# Point defects in crystals that contain tellurium: maximum atomic spin moment and maximum gap near the Fermi level

The following table contains calculated maximum atomic spin moment and maximum gap near the Fermi level for 11 point defects in crystals that contain tellurium. The calculations used PBEsol as implemented in VASP.

| crystal | crystal structure | defect | max. spin moment of an atom (μB) | max. gap near the Fermi level (eV) |
|---|---|---|---|---|
| Sb2Te2Se | – | Sb vacancy, sheet, cell of 34 atoms | 0.055 | 0.65 |
| TeSO6 | R-3 | V-doped, cell of 32 atoms | 0.078 | 1.52 |
| WTe2 | – | 12.5% Sb, sheet | 0.116 | 0.70 |
| AlGaTe2 | – | Ga-on-Te antisite (next to 3 Ga), sheet, cell of 36 atoms | 0.138 | 0.77 |
| MoTeS | – | 8.33% P, sheet | 0.152 | 0.80 |
| In6TeSe3S2 | – | P-doped, sheet, cell of 36 atoms | 0.195 | 1.06 |
| Ga2TeS2 | I4_1md | Cd-doped, cell of 30 atoms | 0.202 | 1.87 |
| Sr2CaTeO6 | P2_1/c | 8.33% N | 0.515 | 2.12 |
| ZnCd2Te3 | I-4m2 | V-doped, cell of 30 atoms | 2.442 | 0.40 |
| CrGeTe3 | – | Ga-doped, sheet, cell of 30 atoms | 2.997 | 0.21 |
| Na6MnTe4 | P6_3mc | 6.25% Sb | 4.088 | 0.96 |

Among the crystals listed, the maximum atomic spin moment gives no clear indication of the maximum gap near the Fermi level. Of the crystals listed, Sr2CaTeO6 with 8.33% N has the largest maximum gap near the Fermi level (2.12 eV) and Ga-doped CrGeTe3 the smallest (0.21 eV).